### Crystals that contain magnesium with their computed volume per atom, formation energy, band gap and effective electron mass

This entry collects 11 crystals that contain magnesium. For each one, the volume per atom, formation energy, band gap and effective electron mass were calculated with r2SCAN, and the runs were done in VASP.

| crystal | structure | volume per atom (Å³) | formation energy (eV/atom) | band gap (eV) | electron mass (mₑ) |
|---|---|---|---|---|---|
| MgSiP2O8 | Amm2 | 10.111 | −2.5263 | 4.353 | 0.488 |
| Mg6TeSO12 | R-3 | 10.251 | −2.3019 | 3.720 | 0.468 |
| MgSc2SnO6 | Imm2 | 12.003 | −2.9280 | 2.141 | 0.439 |
| MgSiO3 | R3c | 8.354 | −2.9032 | 6.437 | 0.438 |
| Mg2Si2GeO8 | C2/m | 10.423 | −2.7120 | 4.103 | 0.432 |
| Ca2MgSe3 | P-3m1 | 24.205 | −2.0124 | 2.677 | 0.426 |
| MgAs2P2 | P2_1/c | 21.587 | −0.3195 | 0.409 | 0.376 |
| Mg2GaIn3O8 | R-3m | 12.213 | −2.2037 | 2.648 | 0.279 |
| Mg7SeS6 | Imm2 | 23.059 | −1.6246 | 3.621 | 0.269 |
| Mg6CdTe4Se3 | R3m | 30.580 | −1.1336 | 1.782 | 0.214 |
| MgPbP2 | I-42d | 26.414 | −0.2163 | 0.751 | 0.099 |

Of all entries, MgSiP2O8 has the largest effective electron mass (0.488 mₑ) and MgPbP2 has the smallest effective electron mass (0.099 mₑ). Looking down the table, you will see that a smaller volume per atom mostly comes with a larger effective electron mass, although not in every case. A case that breaks the pattern is Mg6TeSO12. Its effective electron mass of 0.468 mₑ is larger than the 0.438 mₑ of MgSiO3, and yet its volume per atom, at 10.251 Å³, is larger than the 8.354 Å³ of MgSiO3. If you separate out the 6 crystals that contain oxygen, their mean effective electron mass comes to 0.424 mₑ. The remaining crystals have a mean of 0.277 mₑ. Mg2Si2GeO8 and Ca2MgSe3 are almost equal in effective electron mass, at 0.432 mₑ and 0.426 mₑ. In volume per atom they are clearly apart, at 10.423 Å³ and 24.205 Å³.